### Calculated effective hole mass and minimum direct gap for crystals that contain lutetium

Values of effective hole mass and minimum direct gap for 11 crystals that contain lutetium. They were calculated in VASP with r2SCAN. Geometries were not relaxed here. They were taken from a relaxation with PBE. Mean atomic mass does not depend on the calculations. The formula fixes it.

```
crystal	hole mass (mₑ)	minimum direct gap (eV)	mean atomic mass (u)
LuScSi2O7 (C2)	3.1	5.316	35.28
LuSc2AlO6 (R3)	2.0	4.994	38.79
LuYAl2O6 (I-42m)	1.1	4.383	41.38
LuInSi2O7 (C2)	2.9	3.970	41.63
LuYSc2O6 (Pm)	1.0	3.781	44.98
LuYO3 (P3m1)	0.9	4.925	62.37
LuYO3 (R-3c)	0.8	4.331	62.37
LaLuO3 (I4/mcm)	0.7	3.457	72.38
LuBiO3 (P3m1)	0.6	2.350	86.39
LaLuTl2S4 (C2/m)	0.4	2.038	106.36
LaLuSe3 (P2_1/m)	0.7	1.823	110.16
```

- The mean atomic mass mostly runs against the effective hole mass. A larger effective hole mass tends to mean a lower mean atomic mass.
- An example that breaks the trend is LaLuSe3, whose effective hole mass of 0.7 mₑ is larger than the 0.6 mₑ of LuBiO3, but whose mean atomic mass of 110.16 u is higher than the 86.39 u of LuBiO3.
- Effective hole mass ranges from 0.4 mₑ for LaLuTl2S4 to 3.1 mₑ for LuScSi2O7.
- Split the table by whether the crystals contain scandium. The 3 that do have a mean effective hole mass of 2.0 mₑ. The others average 1.0 mₑ.